## Results for crystals of space group I4/mmm that contain gallium, density of states near the Fermi level, volume per atom and density

For 9 crystals of space group I4/mmm that contain gallium, I calculated density of states near the Fermi level, volume per atom and density with PBE in GPAW 26.7.0, and the table collects them. The column for mean atomic mass doesn't depend on the calculations at all, only on the formula. As a rule, PBE slightly overestimates volumes and therefore slightly underestimates densities.

\begin{tabular}{lrrrr}
\hline
crystal & DOS within 0.2 eV of the Fermi level (states/eV per atom) & volume per atom (Å³) & density (g/cm³) & mean atomic mass (u) \\
\hline
YGa2Pt2 & 0.505 & 18.5 & 11.1 & 124 \\
TiGa8 & 0.660 & 17.6 & 6.3 & 67 \\
Ga2AgS4 & 0.602 & 22.5 & 4.0 & 54 \\
Ga2TeS2 & 0.698 & 20.2 & 5.4 & 66 \\
CaGa4 & 0.233 & 21.0 & 5.1 & 64 \\
NbGa3 & 0.163 & 16.1 & 7.8 & 76 \\
TaGa3 & 0.210 & 16.2 & 10.0 & 98 \\
TiGa3 & 0.377 & 16.0 & 6.7 & 64 \\
Ga & 0.402 & 18.8 & 6.1 & 70 \\
\hline
\end{tabular}

Of all entries, Ga2AgS4 shows the largest volume per atom, 22.5 Å³, and TiGa3 the smallest, 16.0 Å³. Mostly, the crystals with a higher density show a smaller volume per atom. YGa2Pt2 goes against this: its density is higher than that of TiGa3 (11.1 g/cm³ against 6.7 g/cm³), yet its volume per atom is larger, 18.5 Å³ against 16.0 Å³. With a mean atomic mass of 124 u against 64 u, the atoms of YGa2Pt2 are heavier than those of TiGa3. That alone explains why YGa2Pt2 ends up denser even though each atom takes up more room.